**Computed change in volume per atom and density of states near the Fermi level for point defects in crystals that contain silicon**

The following table gives change in volume per atom and density of states near the Fermi level for 12 point defects in crystals that contain silicon. The values were obtained from HSE06 calculations performed with the unnamed code.

| crystal | crystal structure | defect | change in volume (%) | DOS within 0.4 eV of the Fermi level (states/eV per atom) |
|---|---|---|---|---|
| Ta2Si | I4/mcm | Hf-doped, cell of 24 atoms | 0.85 | 0.418 |
| HfNi2Si2 | I4/mmm | As-doped, cell of 45 atoms | 0.44 | 0.326 |
| Pd2Si | P-62m | Li-doped, cell of 27 atoms | -0.55 | 0.148 |
| Nb3Si | Pm-3n | Sb-doped, cell of 32 atoms | 1.48 | 0.839 |
| WSi2 | I4/mmm | Ru-doped, cell of 48 atoms | -0.30 | 0.097 |
| Mg2Pd3Si | R-3m | Ge-doped, cell of 24 atoms | 0.92 | 0.192 |
| V3Si | Pm-3n | 16.7% Cr | -2.48 | 0.765 |
| PtSi | Pnma | 6.25% Pb | 2.91 | 0.213 |
| Hf3Si2 | P4/mbm | 8.33% Nb | -1.43 | 0.470 |
| NiSi | P2_13 | 12.5% Sn | 5.94 | 0.263 |
| ZrNi2Si2 | I4/mmm | Fe-doped, cell of 25 atoms | -0.24 | 0.378 |
| Co3Si | P6_3/mmc | Ge-doped, cell of 24 atoms | 0.98 | 0.498 |

No clear relation between change in volume per atom and density of states near the Fermi level is evident in this table. The largest change in volume per atom in the table belongs to NiSi with 12.5% Sn (5.94 %). The smallest belongs to V3Si with 16.7% Cr (-2.48 %).